Crystals that contain titanium: mean nearest-neighbour distance and density

Here are 14 crystals that contain titanium together with their mean nearest-neighbour distance and density. These values are calculated, not measured: the method is PBEsol, and the program is Quantum ESPRESSO. The mean atomic mass is not a result of the calculations. It follows directly from the chemical formula.

```json
[
  {"crystal": "TiSiO4", "structure": "Pmc2_1", "mean atomic mass (u)": 23, "mean nearest-neighbour distance (Å)": 1.682, "density (g/cm³)": 2.076},
  {"crystal": "CaTiN2", "structure": "I-42d", "mean atomic mass (u)": 29, "mean nearest-neighbour distance (Å)": 2.034, "density (g/cm³)": 3.435},
  {"crystal": "Ti5WC3", "structure": "Cm", "mean atomic mass (u)": 51, "mean nearest-neighbour distance (Å)": 2.076, "density (g/cm³)": 6.701},
  {"crystal": "NaTiO2", "structure": "R-3m", "mean atomic mass (u)": 26, "mean nearest-neighbour distance (Å)": 2.128, "density (g/cm³)": 4.104},
  {"crystal": "ZrHfTiRuN4", "structure": "Pm", "mean atomic mass (u)": 59, "mean nearest-neighbour distance (Å)": 2.131, "density (g/cm³)": 9.416},
  {"crystal": "Zr2HfTiN4", "structure": "Pmm2", "mean atomic mass (u)": 58, "mean nearest-neighbour distance (Å)": 2.207, "density (g/cm³)": 8.693},
  {"crystal": "Ti3Nb3Al2C4", "structure": "P-3m1", "mean atomic mass (u)": 44, "mean nearest-neighbour distance (Å)": 2.247, "density (g/cm³)": 5.676},
  {"crystal": "Ti3Co7Mo3", "structure": "R3m", "mean atomic mass (u)": 65, "mean nearest-neighbour distance (Å)": 2.452, "density (g/cm³)": 8.801},
  {"crystal": "Ti2P", "structure": "P-62m", "mean atomic mass (u)": 42, "mean nearest-neighbour distance (Å)": 2.499, "density (g/cm³)": 4.894},
  {"crystal": "HfTi2VSi4", "structure": "Pmmm", "mean atomic mass (u)": 55, "mean nearest-neighbour distance (Å)": 2.567, "density (g/cm³)": 6.272},
  {"crystal": "Hf5TiSi4", "structure": "P4/m", "mean atomic mass (u)": 105, "mean nearest-neighbour distance (Å)": 2.583, "density (g/cm³)": 10.150},
  {"crystal": "TiW4", "structure": "Fmmm", "mean atomic mass (u)": 157, "mean nearest-neighbour distance (Å)": 2.721, "density (g/cm³)": 16.607},
  {"crystal": "TiTaMo2", "structure": "Heusler", "mean atomic mass (u)": 105, "mean nearest-neighbour distance (Å)": 2.737, "density (g/cm³)": 11.060},
  {"crystal": "Rb4TiSe4", "structure": "P-43m", "mean atomic mass (u)": 78, "mean nearest-neighbour distance (Å)": 2.844, "density (g/cm³)": 3.689}
]
```

If we sort by density, TiW4 comes out on top with 16.607 g/cm³ and TiSiO4 ends up last with 2.076 g/cm³. In most rows, the density is higher when the mean atomic mass is higher. This is a tendency rather than a strict rule. An exception appears with Rb4TiSe4 and Ti5WC3. Although Rb4TiSe4 has the higher mean atomic mass (78 u against 51 u), its density of 3.689 g/cm³ is lower than the 6.701 g/cm³ of Ti5WC3. With a volume per atom of 35.290 Å³ against 12.643 Å³ for Ti5WC3, the roomier structure of Rb4TiSe4 makes it the less dense crystal, even though its atoms are heavier.